Computed Sommerfeld coefficient, quasiparticle mass enhancement and maximum lasting d-shell moment of crystals of space group P4/mmm

For 19 crystals of space group P4/mmm, the Sommerfeld coefficient, quasiparticle mass enhancement and maximum lasting d-shell moment given below were calculated with PBEsol+DMFT using w2dynamics 1.1.5 on the bands of Quantum ESPRESSO 7.5. A relaxation with r2SCAN preceded these calculations and fixed the structures. The DMFT results are for the paramagnetic state at 600 K. The formula alone fixes the mean atomic mass, so this column is not a calculated result.

| crystal | Sommerfeld coefficient γ (mJ/(K²·mol of atoms)) | mass enhancement | mean atomic mass (u) | max. lasting moment of a d shell (μB) |
|---|---|---|---|---|
| MnAl2 | 7.2 | 2.83 | 36 | 1.287 |
| TiVN2 | 4.7 | 2.82 | 32 | 1.282 |
| CrIr | 3.1 | 1.47 | 122 | 0.557 |
| NbAl6Mo | 1.5 | 1.37 | 44 | 0.465 |
| Pt3Rh | 5.5 | 1.11 | 172 | 0.267 |
| TiAl2Ni | 1.4 | 1.25 | 40 | 0.247 |
| TaVC2 | 1.5 | 1.22 | 64 | 0.243 |
| VWC2 | 1.5 | 1.20 | 65 | 0.218 |
| Al3Co2Ag | 1.8 | 1.37 | 51 | 0.207 |
| Al5CoRu4 | 2.0 | 1.23 | 60 | 0.150 |
| ZrHf2NbN4 | 0.9 | 1.06 | 75 | 0.128 |
| TiAlN2 | 0.8 | 1.25 | 26 | 0.119 |
| NbAl | 1.6 | 1.10 | 60 | 0.093 |
| LuGa5Co | 0.7 | 1.10 | 83 | 0.069 |
| HfZnPd6 | 1.3 | 1.01 | 110 | 0.043 |
| AgPd | 0.8 | 1.05 | 107 | 0.029 |
| AlNi2Cu | 0.6 | 1.23 | 52 | 0.024 |
| Al3Ni2Ag | 0.7 | 1.10 | 51 | 0.021 |
| Al2PtRu | 0.4 | 1.06 | 88 | 0.000 |

A larger Sommerfeld coefficient tends to go with a larger maximum lasting d-shell moment in this table. For Al5CoRu4 and NbAl6Mo, the Sommerfeld coefficient is 2.0 mJ/(K²·mol of atoms) and 1.5 mJ/(K²·mol of atoms), and the maximum lasting d-shell moment is 0.150 μB and 0.465 μB. Here the crystal with the larger Sommerfeld coefficient has the smaller maximum lasting d-shell moment, against the tendency.